Results for crystals of two elements: elastic constant C33 and volume per atom

The table lists the elastic constant C33 and volume per atom of 6 crystals of two elements, calculated with MACE-MPA-0 in MACE.

| crystal | structure | C33 (GPa) | volume per atom (Å³) |
|---|---|---|---|
| NaC | I4_1/acd | 86.34 | 17.99 |
| ThAl2 | P6/mmm | 87.30 | 23.28 |
| NbAg | P4/mmm | 185.07 | 17.73 |
| FeNi2 | CdI2 type | 353.59 | 11.28 |
| Co3Pd2 | R-3m | 365.11 | 13.01 |
| TaPt2 | I4/mmm | 466.00 | 16.48 |

Elastic constant C33 and volume per atom mostly move in opposite directions in this set. TaPt2 and FeNi2 do not follow this: TaPt2 has the higher elastic constant C33 (466.00 GPa against 353.59 GPa), but its volume per atom is larger (16.48 Å³ against 11.28 Å³). The volume per atom ranges from 11.28 Å³ for FeNi2 to 23.28 Å³ for ThAl2.